The distance to the site's neighbours and change in volume per atom of 14 point defects in crystals that contain zinc were computed at the PBE level with VASP. The table below gives the results.

<table>
<tr><th>crystal</th><th>crystal structure</th><th>defect</th><th>mean distance to neighbours (Å)</th><th>change in volume (%)</th></tr>
<tr><td>ZnCO3</td><td>R-3c</td><td>Au-doped, cell of 30 atoms</td><td>2.3376</td><td>4.53</td></tr>
<tr><td>ZnO</td><td>wurtzite</td><td>25% Al</td><td>1.8560</td><td>3.91</td></tr>
<tr><td>ZnCdO2</td><td>R3m</td><td>7.14% P</td><td>2.4002</td><td>3.55</td></tr>
<tr><td>ZnSiO3</td><td>Imm2</td><td>16.7% Al</td><td>1.7891</td><td>3.14</td></tr>
<tr><td>ZnCdSeS</td><td>R3m</td><td>Ga-doped, cell of 28 atoms</td><td>2.5480</td><td>1.57</td></tr>
<tr><td>Cu2ZnSnS4</td><td>I-42m</td><td>Bi-doped, cell of 32 atoms</td><td>2.6518</td><td>1.38</td></tr>
<tr><td>InGaZnO4</td><td>R3m</td><td>Cd-doped, cell of 49 atoms</td><td>2.2031</td><td>1.30</td></tr>
<tr><td>Zn4Te3Se</td><td>R3m</td><td>Bi-doped, cell of 32 atoms</td><td>2.6940</td><td>0.38</td></tr>
<tr><td>MgZnO2</td><td>R3m</td><td>Fe-doped, +3% biaxial strain in the (0001) plane, cell of 28 atoms</td><td>2.0130</td><td>0.11</td></tr>
<tr><td>Zn5Cd2O7</td><td>R3m</td><td>14.3% N</td><td>2.0084</td><td>-0.54</td></tr>
<tr><td>Zn2TeSe</td><td>P3m1</td><td>P-doped, cell of 36 atoms</td><td>2.3460</td><td>-0.87</td></tr>
<tr><td>Zn3CdSe2S2</td><td>P3m1</td><td>12.5% P</td><td>2.3898</td><td>-1.04</td></tr>
<tr><td>Zn3CdO4</td><td>R3m</td><td>25% N</td><td>2.0552</td><td>-1.25</td></tr>
<tr><td>CdZnS2</td><td>P3m1</td><td>12.5% N</td><td>2.1449</td><td>-5.67</td></tr>
</table>

Across the entries, the change in volume per atom and the distance to the site's neighbours varied without a clear pattern between them. Across the table, the distance to the site's neighbours ranged from 1.7891 Å for ZnSiO3 with 16.7% Al to 2.6940 Å for Bi-doped Zn4Te3Se. For the 8 entries that contain oxygen, the mean distance to the site's neighbours came to 2.0828 Å. For the others it came to 2.4624 Å.